We calculated the effective hole mass, effective electron mass and band gap of 10 crystals of three elements with PBEsol, using Elk 10.4.9. The table collects the results. Structure relaxation was done separately, with PBE. The column with the mean atomic mass needs no calculation. The formula fixes it.

| crystal | mean atomic mass (u) | hole mass (mₑ) | electron mass (mₑ) | band gap (eV) |
|---|---|---|---|---|
| ScH2F (P4/mmm) | 16.5 | 0.64 | 0.98 | 2.04 |
| NaBeAs (half-Heusler) | 35.6 | 0.21 | 0.36 | 1.57 |
| Al2AsP (R3m) | 40.0 | 0.27 | 0.32 | 1.30 |
| Al4AsP3 (P-4m2) | 34.5 | 0.32 | 0.31 | 1.29 |
| HfPtSi (half-Heusler) | 133.9 | 0.42 | 1.04 | 1.27 |
| TiSiO4 (Cmmm) | 23.3 | 1.81 | 0.80 | 1.02 |
| Ga2CS (P3m1) | 45.9 | 0.29 | 0.14 | 0.95 |
| TiNiSi (half-Heusler) | 44.9 | 1.12 | 0.90 | 0.76 |
| B2PN (P-4m2) | 16.7 | 0.26 | 0.26 | 0.36 |
| B2PN (P3m1) | 16.7 | 0.32 | 0.41 | 0.30 |

Crystals with a larger effective electron mass mostly have a larger effective hole mass too. NaBeAs and Ga2CS go against this. NaBeAs has the larger effective electron mass, 0.36 mₑ to 0.14 mₑ, while its effective hole mass of 0.21 mₑ is smaller than the 0.29 mₑ of Ga2CS.

The same thing happens with HfPtSi and TiSiO4. The effective electron mass of HfPtSi is larger (1.04 mₑ against 0.80 mₑ), but its effective hole mass, 0.42 mₑ, is smaller than that of TiSiO4, which is 1.81 mₑ. Of the crystals here, 3 contain silicon. The effective electron mass averages 0.91 mₑ among them and 0.40 mₑ among the rest. The effective electron mass ranges from 0.14 mₑ for Ga2CS up to 1.04 mₑ for HfPtSi.